Band gaps of crystals of space group Pmmm

The table lists the band gaps of 12 crystals of space group Pmmm, calculated with HSE06@PBE in GPAW 26.7.0. The crystal structures were relaxed beforehand with PBEsol, a different method from the one used for these values. The mean atomic mass follows from the chemical formula alone and did not need any calculation.

```
crystal      mean atomic mass (u)  band gap (eV)
Si3GeO8                     23.74            6.0
Zr3HfO8                     48.35            5.4
NaZnHF2                     25.47            4.5
KNaTaNbO6                   43.19            3.7
Hf2SiGeO8                   48.81            3.5
MgAgHBr2                    58.60            3.2
ZrGe3O8                     36.43            3.0
Ba5CdO6                     74.59            2.8
NaCdHBr2                    59.24            2.5
Ba3Sr2CdO6                  66.30            2.2
CsSnI2Br                   117.06            1.9
Cs2Pb2I3Br3                130.06            1.6
```

In most cases, a crystal with a larger band gap has a lower mean atomic mass. Zr3HfO8 goes against this tendency. Its band gap is larger than that of ZrGe3O8 (5.4 eV against 3.0 eV), yet its mean atomic mass, 48.35 u, is higher than the 36.43 u of ZrGe3O8. Averaged over the 4 crystals that contain bromine, the band gap is 2.3 eV, compared with 3.9 eV for the rest.